The table below lists the calculated change in volume per atom and distance to the site's neighbours of 9 point defects in crystals that contain tellurium. All values were obtained with MACE-MPA-0+D3(BJ) in MACE.

| crystal | crystal structure | defect | change in volume (%) | mean distance to neighbours (Å) |
|---|---|---|---|---|
| W2Mo2Te3Se5 | P3m1 | Nb-doped, cell of 36 atoms | 0.3 | 2.6711 |
| Bi4Te3Se3 | Cm | Sb-doped, cell of 30 atoms | -0.5 | 3.0141 |
| HgTe | zinc blende | Se-doped, cell of 32 atoms | -1.2 | 2.9537 |
| GaHgSbTe | R3m | 12.5% Se | -1.1 | 2.6692 |
| W4TeS7 | P3m1 | 8.33% Bi | 2.9 | 2.7095 |
| Bi2TeI | R-3m | 12.5% Cl | -0.9 | 2.9007 |
| Ga3InTe2Se2 | P3m1 | Si-doped, cell of 32 atoms | -1.6 | 2.3929 |
| Ga2Tl2TeSe3 | R3m | 8.33% Sb | 0.5 | 2.6640 |
| PbBi2Sb2Te7 | P3m1 | Cd-doped, cell of 36 atoms | -0.6 | 3.0659 |

Of all the entries, W4TeS7 with 8.33% Bi reaches the largest change in volume per atom, 2.9 %, whereas Si-doped Ga3InTe2Se2 shows the smallest, -1.6 %. The data give no clear sign that the distance to the site's neighbours depends on the change in volume per atom in this set.